Below are the Debye temperature, volume per atom and shear modulus for 17 crystals that contain magnesium, calculated with SevenNet-l3i5 as implemented in SevenNet.

| crystal | structure | elastic Debye temperature (K) | volume per atom (Å³) | shear modulus (GPa) |
|---|---|---|---|---|
| Mg2Al3GaO8 | R-3m | 734.3 | 10.005 | 88.14 |
| Mg4ZnO5 | R-3m | 704.8 | 9.751 | 85.68 |
| Mg3ZnO4 | Cmmm | 682.5 | 9.793 | 83.33 |
| Mg4ZrGeO8 | C2/m | 588.3 | 11.515 | 64.08 |
| MgZnGe2O6 | R3 | 555.6 | 10.224 | 70.52 |
| MgAlInO4 | R3m | 531.8 | 11.540 | 61.44 |
| Mg3ZnF8 | Cmmm | 531.5 | 11.532 | 45.59 |
| MgZnSi2O6 | P2/m | 519.3 | 9.828 | 44.89 |
| Mg4Cd3O7 | C2/m | 501.7 | 11.494 | 65.42 |
| Mg2SiSnO6 | Cc | 484.5 | 11.610 | 46.12 |
| MgSb2O6 | C2/m | 395.6 | 12.884 | 40.37 |
| Mg4Ta2O9 | P3 | 386.6 | 11.421 | 40.28 |
| MgPtO2 | R-3m | 340.7 | 11.789 | 47.59 |
| MgZn2Si2GeP6 | Cm | 317.1 | 20.817 | 21.28 |
| Mg2ZnSi2GeP6 | Cm | 307.7 | 21.539 | 17.97 |
| Mg2TeSe | P4/mmm | 298.9 | 23.787 | 30.01 |
| Na4MgCdCl8 | P2/m | 230.4 | 23.823 | 10.10 |

There is a general tendency for the Debye temperature to be higher where the shear modulus is higher, with some exceptions. One pair that goes against the trend is MgPtO2 and MgZnSi2O6. The shear modulus is 47.59 GPa for MgPtO2 and 44.89 GPa for MgZnSi2O6, while the Debye temperature is 340.7 K and 519.3 K, so the Debye temperature of MgPtO2 is lower despite its higher shear modulus.

Looking at the shear modulus, the extremes are Mg2Al3GaO8 at 88.14 GPa and Na4MgCdCl8 at 10.10 GPa. The 12 crystals that contain oxygen have a mean shear modulus of 61.49 GPa, against 24.99 GPa for the rest.